We start with 14 crystals of two elements. Their elastic constant C12, elastic constant C13 and elastic constant C11 were calculated with PET-OMat-S in UPET, and the table shows the results.

```
crystal  structure  C12 (GPa)  C13 (GPa)  C11 (GPa)
Li9Si4    P6_3/mmc       31.9         -1      80.64
Cu5Ir         R-3m      124.1         24     284.14
Si2Ge         P3m1       38.8         30     157.57
LiHf2       I4/mmm       35.6         33     132.88
FeSe     NiAs type       99.8         79     132.60
Cu3Pt2        R-3m      124.6        123     317.37
ScPt5       P6/mmm      151.3        126     265.99
NiO           R-3m      114.4        126     292.37
NbMo          R-3m      146.6        146     259.46
NbN        WC type      181.2        149     573.21
Ta2Nb3        R-3m      155.4        166     196.86
Ru3W2         R-3m      208.8        180     429.31
Mn2Mo     P6_3/mmc      194.1        186     388.39
TaW6           R-3      196.3        205     437.77
```

At one end of the range is Ru3W2, whose elastic constant C12 is highest in the table at 208.8 GPa, and at the other end is Li9Si4, whose elastic constant C12 is lowest, at 31.9 GPa. As a rule, though not without exceptions, the crystals whose elastic constant C13 is higher also have a higher elastic constant C12. One exception is worth pointing out: LiHf2 has a higher elastic constant C13 than Cu5Ir (33 GPa against 24 GPa), but its elastic constant C12 is lower, 35.6 GPa compared with 124.1 GPa.